Computed volume per atom and lattice parameter c of crystals of space group P-6m2 that contain tin

Here are 6 crystals of space group P-6m2 that contain tin with their volume per atom and lattice parameter c. None of these numbers were measured. They come from GFN1-xTB calculations run in tblite 0.8.0. The mean atomic mass is not a calculated result. It follows directly from each formula.

| crystal | volume per atom (Å³) | mean atomic mass (u) | c (Å) |
|---|---|---|---|
| SnC11 | 11.10 | 21 | 19.27 |
| Si5Sn | 23.40 | 43 | 20.15 |
| Si2GeSn | 24.61 | 62 | 13.67 |
| Ge3Sn | 26.35 | 84 | 13.65 |
| Ge2Sn | 26.93 | 88 | 20.83 |
| SiSn3 | 30.40 | 96 | 13.97 |

There is a perfect match here. The ranking by volume per atom is the ranking by mean atomic mass. The volume per atom ranges from 11.10 Å³ for SnC11 up to 30.40 Å³ for SiSn3.